This table brings together 13 crystals of space group P3m1 that contain carbon and their formation energy and lattice parameter a. The numbers come from PET-OMAD-S+D3(BJ) calculations run in UPET. Keep in mind that the mean atomic mass column is taken from the formula, not from the calculations.

\begin{tabular}{lrrr}
\hline
crystal & formation energy (eV/atom) & mean atomic mass (u) & a (Å) \\
\hline
SiSnC2 & 0.3601 & 42.7 & 3.30 \\
HfSiC2 & -0.0760 & 57.6 & 3.28 \\
Si2PbC3 & 0.5103 & 49.9 & 3.25 \\
Hf2Si3C5 & -0.0997 & 50.1 & 3.23 \\
Si2SnC3 & 0.1752 & 35.2 & 3.22 \\
HfTiSi4C6 & -0.1017 & 34.2 & 3.16 \\
Si5PbC6 & 0.1286 & 35.0 & 3.15 \\
Si4SnC5 & 0.0036 & 29.1 & 3.15 \\
Si5SnC6 & -0.0476 & 27.6 & 3.14 \\
HfSi5C6 & -0.1769 & 32.6 & 3.12 \\
TiSi3C4 & -0.1837 & 22.5 & 3.11 \\
Si2GeC3 & -0.0830 & 27.5 & 3.11 \\
Si5GeC6 & -0.1955 & 23.8 & 3.09 \\
\hline
\end{tabular}

On the whole, crystals with a higher formation energy also have a larger lattice parameter a, though not every pair follows this. Not all crystals follow this pattern. The formation energy is higher for Si5PbC6 (0.1286 eV/atom) than for Hf2Si3C5 (−0.0997 eV/atom), whereas the lattice parameter a of Si5PbC6 (3.15 Å) is smaller than that of Hf2Si3C5 (3.23 Å). Of all the crystals in the table, Si2PbC3 has the highest formation energy at 0.5103 eV/atom, while Si5GeC6 has the lowest formation energy at −0.1955 eV/atom.